**Crystals that contain potassium: formation energy and band gap**

This section collects formation energy and band gap for 8 crystals that contain potassium. All values are my own LDA results from CP2K 2026.2.

\begin{tabular}{lrr}
\hline
crystal & formation energy (eV/atom) & band gap (eV) \\
\hline
KScTi2O6 (Amm2) & -3.2572 & 2.3 \\
CsKO (half-Heusler) & -1.1206 & 2.2 \\
K2Sn2O3 (R-3m) & -1.5653 & 0.8 \\
KSnSb (P6\_3mc) & -0.3565 & 0.2 \\
KAg2SbTe4 (I-42m) & -0.1340 & 0.2 \\
KIn9CoNi (P-6m2) & -0.1380 & 0.0 \\
KIn9Co2 (P6/mmm) & -0.1197 & 0.0 \\
KGa9Co2 (P6/mmm) & -0.2727 & 0.0 \\
\hline
\end{tabular}

The formation energy is highest for KIn9Co2 and lowest for KScTi2O6. Crystals with a higher formation energy mostly have a smaller band gap. The tendency does not hold for KAg2SbTe4 and KGa9Co2. Although KAg2SbTe4 has the higher formation energy, -0.1340 eV/atom compared with -0.2727 eV/atom, its band gap of 0.2 eV is larger than the 0.0 eV of KGa9Co2. Averaged over the 3 crystals that contain oxygen, the formation energy is -1.9810 eV/atom. For the rest it is -0.2042 eV/atom.